**Density of states near the Fermi level and Fermi velocity across a set of crystals that contain vanadium**

Calculated values of density of states near the Fermi level and Fermi velocity for 10 crystals that contain vanadium are collected in the table. The calculations used revPBE in FLEUR MaX-R8.1. All structures come from an earlier relaxation with PBEsol, a different method. The mean atomic mass needs no calculation of the crystal, since the formula fixes it.

| crystal | structure | DOS within 0.2 eV of the Fermi level (states/eV per atom) | mean Fermi velocity (×10⁵ m/s) | mean atomic mass (u) |
|---|---|---|---|---|
| VB | Cmcm | 0.291 | 4.02 | 30.9 |
| VIr3 | Cu3Au type | 0.550 | 4.70 | 156.9 |
| NbVSi2 | Pmmm | 0.642 | 4.94 | 50.0 |
| VNi2 | Immm | 0.854 | 3.48 | 56.1 |
| ZrVC | R3m | 0.825 | 3.07 | 51.4 |
| VPt3 | Cu3Au type | 1.065 | 2.67 | 159.0 |
| VSiGe | I4mm | 0.415 | 4.92 | 50.6 |
| ZrVN2 | P4/mmm | 0.701 | 3.98 | 42.5 |
| VN | NiAs type | 0.462 | 2.76 | 32.5 |
| VH2 | fluorite | 0.466 | 3.42 | 17.7 |

At the top of the range, VPt3 reaches a density of states near the Fermi level of 1.065 states/eV per atom. At the bottom stands VB with 0.291 states/eV per atom. As a rule, a higher density of states near the Fermi level goes with a higher mean atomic mass in this table. Compare ZrVC with VIr3: ZrVC has the higher density of states near the Fermi level, 0.825 states/eV per atom against 0.550 states/eV per atom, and still its mean atomic mass (51.4 u) is lower than that of VIr3 (156.9 u).